This entry collects heat capacity at 300 K, Grüneisen parameter, transverse speed of sound and elastic constant C44 of 12 crystals that contain tantalum. We calculated everything with PBEsol, using Quantum ESPRESSO 7.5.

| crystal | isobaric heat capacity at 300 K (J/(K·mol of atoms)) | Grüneisen parameter at 300 K | transverse speed of sound (km/s) | C44 (GPa) |
|---|---|---|---|---|
| TaAu (P4/mmm) | 25.3 | 2.334 | 2.1 | 131.0 |
| NaTaN2 (R-3m) | 19.9 | 2.256 | 3.5 | 54.4 |
| TaRh3 (Cu3Au type) | 24.2 | 2.241 | 3.5 | 210.7 |
| TiTaCN (P4/mmm) | 18.7 | 1.922 | 4.5 | 171.5 |
| TiTaMo2 (Heusler) | 24.5 | 1.721 | 2.1 | 37.9 |
| Rb3TaO8 (I-42m) | 21.2 | 1.710 | 1.8 | 10.3 |
| TaMo (CsCl type) | 24.1 | 1.697 | 2.5 | 71.8 |
| TaW7 (Im-3m) | 24.1 | 1.656 | 2.8 | 144.7 |
| TaW2 (I4/mmm) | 24.1 | 1.633 | 2.6 | 124.2 |
| TaAlFe2 (Heusler) | 22.1 | 1.551 | 3.7 | 149.6 |
| Ta2C (CdI2 type) | 19.9 | 1.401 | 3.1 | 138.9 |
| TaP (WC type) | 21.8 | 1.356 | 3.4 | 216.5 |

The elastic constant C44 of TaP is highest in the table at 216.5 GPa, while that of Rb3TaO8 is lowest at 10.3 GPa. There is a general tendency for a higher elastic constant C44 to come with a higher transverse speed of sound. TaW7 and NaTaN2 don't fit this. The elastic constant C44 of TaW7 is higher (144.7 GPa vs. 54.4 GPa), but its transverse speed of sound of 2.8 km/s is lower than the 3.5 km/s of NaTaN2.